# Calculated band gap and volume per atom for crystals of space group P-4m2 that contain oxygen

The table gives calculated values of the band gap and volume per atom for 13 crystals of space group P-4m2 that contain oxygen. The calculations were done in Quantum ESPRESSO with PBE. In general, PBE slightly overestimates volumes, which means the densities it gives are slightly too low.

| crystal | band gap (eV) | volume per atom (Å³) |
|---|---|---|
| ZnHgO2 | 0.000 | 15.06 |
| Mg5ZnO6 | 2.461 | 14.92 |
| BiVO4 | 0.000 | 12.35 |
| ZrSnO4 | 1.763 | 11.81 |
| ZrGe3O8 | 2.197 | 11.80 |
| Zr2HfNbO8 | 0.000 | 11.28 |
| Zr3TiO8 | 2.300 | 11.21 |
| Zr3SiO8 | 1.683 | 11.04 |
| HfNbO4 | 0.000 | 11.02 |
| HfTaO4 | 0.000 | 10.99 |
| Lu2TaNbSi4O16 | 2.748 | 10.93 |
| ZrTiO4 | 2.396 | 10.87 |
| ZrSiO4 | 2.151 | 10.53 |

With 11.02 Å³ and 10.93 Å³, HfNbO4 and Lu2TaNbSi4O16 are very close in volume per atom. Their band gap, however, is 0.000 eV for HfNbO4 and 2.748 eV for Lu2TaNbSi4O16. In this table, there is no clear relation between the volume per atom and the band gap. If the table is split, the 3 crystals that contain hafnium give a mean band gap of 0.000 eV, and the remaining crystals give 1.770 eV.